Crystals of space group P3m1, calculated density and minimum direct gap

Calculations with LDA in CP2K 2026.2 gave the density and minimum direct gap shown here. The set covers 16 crystals of space group P3m1. The column of mean atomic mass needs no calculation. The formula fixes it.

| crystal | mean atomic mass (u) | density (g/cm³) | minimum direct gap (eV) |
|---|---|---|---|
| GaBP2 | 36 | 3.87 | 1.0 |
| AlGa5N6 | 38 | 5.76 | 2.2 |
| LaYTe3 | 122 | 6.12 | 0.8 |
| GeBi3SbTe7 | 143 | 7.56 | 0.2 |
| YGe2SbTe5 | 110 | 6.36 | 0.4 |
| SiGe2C3 | 35 | 5.28 | 3.4 |
| MgCdHgTe3 | 120 | 5.94 | 0.4 |
| CdPb2SeS2 | 112 | 7.85 | 0.4 |
| ZnCdTe2 | 108 | 5.92 | 0.8 |
| Al4TeSe2S | 53 | 3.58 | 1.3 |
| Zn2Cd2SeS3 | 66 | 4.98 | 0.6 |
| CdHgSnSe3 | 111 | 6.11 | 0.6 |
| Si7Ge5 | 47 | 3.79 | 1.0 |
| Sc2InN3 | 41 | 4.78 | 1.8 |
| Mg5HgS6 | 43 | 3.12 | 1.2 |
| Ga8Te3Se3S2 | 78 | 5.15 | 0.2 |

Of all entries, CdPb2SeS2 shows the highest density, 7.85 g/cm³. At the other end is Mg5HgS6, with 3.12 g/cm³. In most cases, where the mean atomic mass is higher, the density is higher. The trend fails for Al4TeSe2S against SiGe2C3. Mean atomic mass: 53 u and 35 u. Density: 3.58 g/cm³ and 5.28 g/cm³. The density of Al4TeSe2S is lower despite the higher mean atomic mass. Density equals mean atomic mass divided by volume per atom. Al4TeSe2S has heavier atoms than SiGe2C3. But they take more room, 24.7 Å³ per atom against 11.0 Å³. So Al4TeSe2S is less dense.

Volumes from LDA are usually slightly too small. So the densities are usually slightly too high. Not every crystal here is known to be makeable. Some exist only on paper. These calculations do not settle that question.